Table of density and volume per atom for crystals that contain magnesium

The following table gives density and volume per atom for 9 crystals that contain magnesium, as calculated by UPET at the PET-OMat-S level.

| crystal | density (g/cm³) | volume per atom (Å³) |
|---|---|---|
| MgTe (R3m) | 3.653 | 34.53 |
| MgCd5Te3S3 (Pm) | 4.868 | 30.28 |
| MgZn3CdSe5 (R3m) | 4.737 | 25.51 |
| MgZnSe2 (P-4m2) | 4.067 | 25.28 |
| Mg6SbAsP2 (C2/m) | 2.806 | 23.94 |
| MgMn (CsCl type) | 3.876 | 16.98 |
| MgAlPO5 (P2_1/c) | 2.626 | 12.83 |
| MgZn3O4 (P-43m) | 4.781 | 12.35 |
| Mg14CoCuO16 (P4/mmm) | 3.855 | 9.68 |

Density: maximum 4.868 g/cm³ for MgCd5Te3S3, minimum 2.626 g/cm³ for MgAlPO5. No clear dependence of volume per atom on density is apparent in these data. The density in g/cm³ is 1.6605 times the mean atomic mass in u divided by the volume per atom in Å³. For the 3 entries that contain zinc, the mean density is 4.528 g/cm³. It is 3.614 g/cm³ for all other entries.